## Calculated minimum direct gaps of crystals that contain sulfur

We calculate the minimum direct gaps of 11 crystals that contain sulfur with HSEsol, using the unnamed code, and collect the values in the table below. A relaxation with r2SCAN precedes these calculations and supplies the crystal structures. The calculations do not produce the mean atomic mass. It comes directly from the chemical formula.

```
crystal       structure  minimum direct gap (eV)  mean atomic mass (u)
Pb3Se2S            Immm                    0.723                135.27
CsAgMoS4          F-43m                    2.610                 66.42
Cu2GeTeS2          Imm2                    1.189                 65.24
Zn2SeS            I-42d                    2.695                 60.45
CsCuMoS4          F-43m                    2.313                 60.09
Cu2ZnSnS4           I-4                    1.233                 54.93
CsLiMoS4          F-43m                    2.520                 52.01
MgCu2SnS4           I-4                    1.436                 49.79
ZnS         zinc blende                    3.232                 48.72
Mg2Zn2CdS5         Imm2                    3.098                 45.21
Mg2SeS            I-42d                    3.821                 39.91
```

Mg2SeS has the largest minimum direct gap in the table, at 3.821 eV, and Pb3Se2S the smallest, at 0.723 eV. The table shows a tendency for the minimum direct gap to decrease as the mean atomic mass increases. CsAgMoS4 departs from this tendency: its mean atomic mass is higher than that of Cu2ZnSnS4 (66.42 u against 54.93 u), yet its minimum direct gap is larger (2.610 eV against 1.233 eV). For CsAgMoS4 and Cu2GeTeS2, the minimum direct gap differs clearly (2.610 eV and 1.189 eV), although the mean atomic mass is nearly the same (66.42 u and 65.24 u).